Calculated density and mean nearest-neighbour distance of crystals of space group R3m that contain platinum

For 9 crystals of space group R3m that contain platinum we calculated the density and mean nearest-neighbour distance with PBEsol, running VASP, and the results are summarised below. The mean atomic mass is not a calculated result but follows from the formula.

```
crystal       density (g/cm³)  mean atomic mass (u)  mean nearest-neighbour distance (Å)
ZnPtP2                    7.1                 80.60                                 2.29
Co2PtRu2Si10              6.3                 53.06                                 2.35
Al2Cu2Pt                  9.2                 75.23                                 2.56
CsKPt4Se6                 7.3                118.85                                 2.61
InHgPt                   13.1                170.16                                 2.75
PtGe4Te2Se3               7.4                 97.77                                 2.76
Sc2PdPtBi2               10.1                134.90                                 2.78
Lu2Pt2BiSb               12.9                178.47                                 2.78
Y2PdPtBi2                10.2                149.55                                 2.86
```

In most cases a crystal with a larger mean nearest-neighbour distance also has a higher mean atomic mass. The tendency does not hold for Sc2PdPtBi2 against InHgPt: the mean nearest-neighbour distance is larger for Sc2PdPtBi2 (2.78 Å against 2.75 Å), whereas its mean atomic mass is lower (134.90 u against 170.16 u). Although their mean nearest-neighbour distances are close, at 2.76 Å for PtGe4Te2Se3 and 2.78 Å for Lu2Pt2BiSb, the mean atomic masses differ clearly: 97.77 u against 178.47 u.